Selected films with (100) faces: calculated minimum direct gap and electron affinity

This table contains calculated minimum direct gap and electron affinity for 14 films with (100) faces. Method: HSEsol. Code: VASP 6.6.1. Structures: relaxed with PBE prior to these calculations.

```
crystal,crystal structure,film,minimum direct gap (eV),electron affinity (eV)
HfNF(100),Pmn2_1,8.3 Å,2.95,2.1
Ga4InAs5(100),Imm2,8.3 Å,1.67,3.8
AlB2N3(100),Imm2,4.1 Å,2.52,4.0
LiAgF2(100),Pmn2_1,9.4 Å,3.27,4.6
AuPS4(100),I-4,6.6 Å,2.15,5.1
HfO2(100),P4_2/nmc,9.0 Å,4.70,1.6
GaIn2N3(100),I-4m2,6.9 Å,1.42,4.7
SiGeO4(100),Cmmm,15.3 Å,4.33,5.0
InTe(100),I4/mcm,4.3 Å,1.21,4.3
CuBiSeO(100),P4/nmm,4.0 Å,1.26,3.4
ZrGeO4(100),I-4m2,7.7 Å,4.59,3.6
CuBiSCl2(100),Cmcm,8.0 Å,1.98,4.4
RbCuTe(100),P4/nmm,9.4 Å,1.49,2.1
In2SbAs(100),Pmn2_1,4.5 Å,1.98,3.6
```

Extremes of minimum direct gap: maximum 4.70 eV (HfO2(100)), minimum 1.21 eV (InTe(100)). Sorting by electron affinity does not bring the values of minimum direct gap into any recognizable order.